### Crystals of three elements compared by mean nearest-neighbour distance and minimum direct gap

For 13 crystals of three elements, the mean nearest-neighbour distance and minimum direct gap were computed with PBE+D3(BJ), using VASP 6.6.1. The results are given in the table.

```
crystal,mean nearest-neighbour distance (Å),minimum direct gap (eV)
AlBN2 (P-4m2),1.6919,3.06
MgSiN2 (P3m1),1.7820,1.60
In2Ge2O7 (C2/m),1.8489,1.80
MgZnO2 (Pm),1.9752,1.74
AlClO (Pmmn),2.0129,5.99
RbCuO (I4/mmm),2.1729,1.23
SiPbS4 (P-4m2),2.3418,0.71
Mg8Se3S5 (P3m1),2.4602,2.73
Al3InAs4 (Pm),2.4701,1.21
ZrSn2S6 (C2/m),2.5648,0.81
Cd3HgSe4 (Pm),2.6526,0.17
AuTeI (P2_1/c),2.6787,0.85
SbAsSe3 (R3m),2.7361,0.29
```

Crystals with a larger mean nearest-neighbour distance mostly have a smaller minimum direct gap, though this is a tendency and not a strict rule. AlClO and MgSiN2 go against this trend. AlClO has the larger mean nearest-neighbour distance of the two (2.0129 Å against 1.7820 Å), yet its minimum direct gap (5.99 eV) is larger than that of MgSiN2 (1.60 eV).